Bulk modulus, lattice parameter a and density for a set of crystals of space group Pm-3n

We consider 8 crystals of space group Pm-3n. Their bulk modulus, lattice parameter a and density, given in the table, are results of PBEsol calculations carried out in Quantum ESPRESSO 7.5.

```
crystal  bulk modulus (GPa)  a (Å)  density (g/cm³)
Ta3Au                 220.2   5.17           17.738
Nb3Ga                 178.1   5.12            8.626
Nb3Os                 243.2   5.11           11.695
Ti3Pt                 173.2   4.98            9.108
AlMo3                 240.3   4.92            8.798
V3Ir                  259.6   4.73           10.841
V3Rh                  237.6   4.72            8.090
V3Co                  232.2   4.59            7.288
```

- The lattice parameter a is largest for Ta3Au, which reaches 5.17 Å, and smallest for V3Co, which has 4.59 Å.
- A general tendency may be observed here: the higher the density, the larger, as a rule, the lattice parameter a.
- One exception is V3Ir. Its density of 10.841 g/cm³ exceeds the 8.626 g/cm³ of Nb3Ga, while its lattice parameter a, at 4.73 Å, is smaller than that of Nb3Ga, at 5.12 Å.